The following values of formation energy and mean nearest-neighbour distance were obtained from PET-OMat-S calculations in UPET for 9 crystals that contain tantalum. Unlike the other columns, the mean atomic mass is not calculated but taken from the formula.

```
crystal,formation energy (eV/atom),mean atomic mass (u),mean nearest-neighbour distance (Å)
Hf2Ta (P-3m1),0.1537,179.3,3.0212
Sc2TaNbAg4 (Pmm2),0.1335,99.4,2.9153
TaGaCd2As4 (Pmm2),-0.0407,96.9,2.5205
TaW7 (C2/m),-0.0513,183.5,2.7610
Ta3Be2 (P4/mbm),-0.1812,112.2,2.3789
TaNbCo6 (P-6m2),-0.2073,78.4,2.5020
TaW2N3 (I4/mmm),-0.3371,98.4,2.1348
Hf4TiTa3Si8 (Pmm2),-0.3742,95.6,2.6340
Ta3CN2 (Amm2),-0.9060,97.1,2.1051
```

Of all crystals listed, Hf2Ta has the largest mean nearest-neighbour distance (3.0212 Å), while Ta3CN2 has the smallest (2.1051 Å). As a general tendency, the formation energy is higher where the mean nearest-neighbour distance is larger. One exception concerns Hf4TiTa3Si8 and Ta3Be2. The mean nearest-neighbour distance is larger for Hf4TiTa3Si8 (2.6340 Å) than for Ta3Be2 (2.3789 Å), while the formation energy of Hf4TiTa3Si8, at −0.3742 eV/atom, is lower than that of Ta3Be2, at −0.1812 eV/atom.